The density of states near the Fermi level and defect formation energy of nitrogen vacancies

The entries of the following table give the density of states near the Fermi level and defect formation energy of 14 nitrogen vacancies, as computed with PBE in CP2K 2026.2.

\begin{tabular}{lrrrr}
\hline
crystal & crystal structure & defect & DOS within 0.4 eV of the Fermi level (states/eV per atom) & defect formation energy (eV) \\
\hline
Zn3BN3 & P4/mmm & N vacancy (6-fold site), cell of 27 atoms & 0.103 & 1.29 \\
ZrHf2CN2 & Imm2 & N vacancy (site 2 of 2), cell of 29 atoms & 0.262 & 3.47 \\
TaNbN2 & Pmma & N vacancy (next to 2 Nb and 4 Ta), cell of 31 atoms & 0.265 & 2.82 \\
Hf4CN3 & Cmmm & N vacancy (site 2 of 2), cell of 31 atoms & 0.277 & 3.67 \\
TaW3N4 & Amm2 & N vacancy (next to 1 Ta and 5 W), cell of 23 atoms & 0.357 & 0.62 \\
ZrN & I4/mmm & N vacancy, +3\% biaxial strain in the (001) plane, cell of 31 atoms & 0.367 & -0.39 \\
ZrHfTiN3 & P3m1 & N vacancy (next to 3 Ti and 3 Zr), cell of 23 atoms & 0.380 & 2.87 \\
NbMoCN & P3m1 & N vacancy, cell of 35 atoms & 0.398 & 2.75 \\
WMoN2 & P3m1 & N vacancy (site 4 of 4), cell of 31 atoms & 0.415 & 1.55 \\
HfTi2N3 & P-3m1 & N vacancy (next to 3 Hf and 3 Ti), cell of 23 atoms & 0.419 & 3.10 \\
TiN & rock salt & N vacancy, cell of 31 atoms & 0.430 & 2.72 \\
Ta2N & P-31m & N vacancy (site 2 of 2), cell of 26 atoms & 0.440 & 0.42 \\
TiMo3N4 & P-6m2 & N vacancy (next to 3 Mo and 3 Ti), cell of 31 atoms & 0.470 & 2.83 \\
Nb2N & P-31m & N vacancy (site 2 of 2), cell of 26 atoms & 0.515 & 3.73 \\
\hline
\end{tabular}

The two ends of the range in density of states near the Fermi level are marked by the N vacancy in Nb2N, with 0.515 states/eV per atom, and by the N vacancy in Zn3BN3, with 0.103 states/eV per atom. Comparing the defect formation energy with the density of states near the Fermi level across the table reveals no clear trend. For the N vacancy in Hf4CN3 and the N vacancy in Nb2N, the defect formation energy takes almost the same value (3.67 eV and 3.73 eV), whereas the density of states near the Fermi level clearly does not (0.277 states/eV per atom and 0.515 states/eV per atom). Defect energies are stated for neutral defects, with atoms exchanged with the pure elements.